The following table brings together 12 films with (11-20) faces, with electron affinity, band gap and ionisation energy for each, as calculated with PBE+D3(BJ) in the program CP2K 2026.2. The structures themselves were not optimized in this step but had already been relaxed with PBEsol.

```
crystal           crystal structure   film  electron affinity (eV)  band gap (eV)  ionisation energy (eV)
In5Sb2As3(11-20)                R3m  6.6 Å                   4.456           0.30                    4.76
InCuSe2(11-20)                 P3m1  8.1 Å                   4.405           0.67                    5.07
Al3P2N(11-20)                  P3m1  5.4 Å                   4.769           0.73                    5.50
In2SbAs(11-20)                  R3m  4.5 Å                   3.548           1.30                    4.84
CuCl(11-20)                wurtzite  7.5 Å                   3.913           1.36                    5.28
Al2PN(11-20)                    R3m  6.9 Å                   4.008           1.37                    5.38
HgZnTe2(11-20)                  R3m  4.4 Å                   3.439           1.70                    5.13
Al4SbAsP2(11-20)                R3m  4.0 Å                   3.764           1.95                    5.71
Cd2AsCl(11-20)                  R3m  4.4 Å                   3.501           1.97                    5.47
CdZnS2(11-20)                   R3m  7.9 Å                   3.982           2.06                    6.04
ZnCdHgTe3(11-20)               P3m1  4.5 Å                   3.074           2.12                    5.19
La2SeO2(11-20)                P-3m1  4.0 Å                   1.911           2.49                    4.40
```

In most cases, the crystals with the larger band gap turn out to be the ones with the smaller electron affinity. CdZnS2(11-20) and In2SbAs(11-20) go against the tendency: CdZnS2(11-20) has the larger band gap of the two (2.06 eV against 1.30 eV), while its electron affinity is larger (3.982 eV against 3.548 eV). The band gap spans a range from 0.30 eV for In5Sb2As3(11-20) up to 2.49 eV for La2SeO2(11-20). A mean band gap of 0.76 eV for the 3 crystals that contain indium stands against 1.75 eV for all the others.